Below are the electron affinity and minimum direct gap of 6 films with (100) faces that contain selenium. The values come from LDA calculations done in VASP 6.6.1, not from measurement. The crystal structures were relaxed beforehand with HSE06, a different method from the one used for these values.

| crystal | crystal structure | film | electron affinity (eV) | minimum direct gap (eV) |
|---|---|---|---|---|
| Mg2ZnSe2S(100) | Cmc2_1 | 18.5 Å | 3.8 | 2.34 |
| SrAlGaSe4(100) | P4/nbm | 3.8 Å | 3.7 | 2.30 |
| Zn4BeTe2Se3(100) | Imm2 | 8.1 Å | 4.0 | 1.56 |
| Ag2SiSe3(100) | Cmc2_1 | 6.0 Å | 4.3 | 1.52 |
| Zn3Hg2Se5(100) | Imm2 | 8.2 Å | 4.7 | 1.08 |
| Ag2SnSeS2(100) | Cmc2_1 | 18.3 Å | 5.0 | 0.53 |

As a rule, the electron affinity tends to be smaller where the minimum direct gap is larger. Compare Mg2ZnSe2S(100) and SrAlGaSe4(100): Mg2ZnSe2S(100) has a larger minimum direct gap, 2.34 eV against 2.30 eV, and still its electron affinity of 3.8 eV is larger than the 3.7 eV of SrAlGaSe4(100). The largest minimum direct gap belongs to Mg2ZnSe2S(100), at 2.34 eV. The smallest belongs to Ag2SnSeS2(100), at 0.53 eV.